Calculated values of degree of spin polarisation near the Fermi level, maximum atomic spin moment and density of states near the Fermi level are given for 10 crystals of three elements. The calculations used PW91 in GPAW 26.7.0. Structures come from an earlier relaxation with PBEsol. The mean atomic mass column follows directly from each formula and was not calculated.

| crystal | mean atomic mass (u) | degree of spin polarisation (%) | max. spin moment of an atom (μB) | DOS within 0.2 eV of the Fermi level (states/eV per atom) |
|---|---|---|---|---|
| Co3Au3Sn2 (P-6m2) | 125.64 | 58 | 1.145 | 1.04 |
| Fe2Co5Pt3 (P3m1) | 99.16 | 55 | 2.531 | 1.13 |
| FeCo2Pd5 (Pm) | 88.23 | 66 | 2.965 | 0.90 |
| VGeSn (Fdd2) | 80.76 | 31 | 0.661 | 0.63 |
| V2TeSe (C2/m) | 77.11 | 55 | 2.021 | 0.97 |
| MnNi2Sn (Heusler) | 72.76 | 29 | 3.389 | 0.65 |
| ScFeGe (P-62m) | 57.81 | 52 | 1.606 | 1.05 |
| MgFeGe (P-62m) | 50.93 | 45 | 1.850 | 0.71 |
| FeCoB (Fmmm) | 41.86 | 19 | 1.774 | 0.81 |
| Fe3C2F (P-4m2) | 35.09 | 3 | 1.089 | 0.62 |

- The highest degree of spin polarisation near the Fermi level belongs to FeCo2Pd5 and the lowest degree of spin polarisation near the Fermi level to Fe3C2F.
- On the whole, the degree of spin polarisation near the Fermi level rises with the mean atomic mass.
- For VGeSn and ScFeGe the order is different: VGeSn has the higher mean atomic mass (80.76 u versus 57.81 u), while its degree of spin polarisation near the Fermi level (31 %) is lower than that of ScFeGe (52 %).
- MnNi2Sn and MgFeGe also run against the tendency. The mean atomic mass of MnNi2Sn is higher (72.76 u versus 50.93 u), but its degree of spin polarisation near the Fermi level is lower than that of MgFeGe (29 % versus 45 %).